The table lists the lattice parameter a and density of 14 crystals of space group P-6m2 that contain sulfur, calculated with PBE+D3(BJ) in VASP. The mean atomic mass does not come from the calculations. It follows directly from the formula. Calculations of this kind do not show whether all of these crystals can be made, and some of them exist only on paper.

| crystal | a (Å) | density (g/cm³) | mean atomic mass (u) |
|---|---|---|---|
| MgCuS2 | 3.94 | 3.3 | 38 |
| Al4Se3S | 3.68 | 3.3 | 47 |
| Zr2SeS3 | 3.57 | 4.4 | 60 |
| ReSnSe2S2 | 3.46 | 6.9 | 88 |
| TiTaSe2S2 | 3.36 | 6.3 | 75 |
| ZrWS4 | 3.33 | 5.8 | 67 |
| TaNb3S8 | 3.30 | 5.3 | 60 |
| TaMo3Te2S6 | 3.26 | 6.6 | 76 |
| Ti2NbMoS8 | 3.26 | 4.1 | 45 |
| TaW3Se4S4 | 3.25 | 8.6 | 98 |
| HfW2MoS8 | 3.23 | 6.8 | 75 |
| HfW3S8 | 3.23 | 7.5 | 82 |
| VWSe2S2 | 3.21 | 6.9 | 76 |
| ReMoSeS3 | 3.14 | 7.2 | 76 |

A larger lattice parameter a usually goes with a lower density in this set. One exception is ReSnSe2S2 compared with Ti2NbMoS8. Its lattice parameter a is larger (3.46 Å against 3.26 Å), while its density is higher (6.9 g/cm³ against 4.1 g/cm³). Ti2NbMoS8 and TaW3Se4S4 agree closely in lattice parameter a at 3.26 Å and 3.25 Å, but their densities of 4.1 g/cm³ and 8.6 g/cm³ are clearly apart. Splitting the table, the 4 crystals that contain molybdenum give a mean lattice parameter a of 3.22 Å, the remaining ones 3.43 Å. MgCuS2 has the largest lattice parameter a in the table, at 3.94 Å, and ReMoSeS3 the smallest, at 3.14 Å.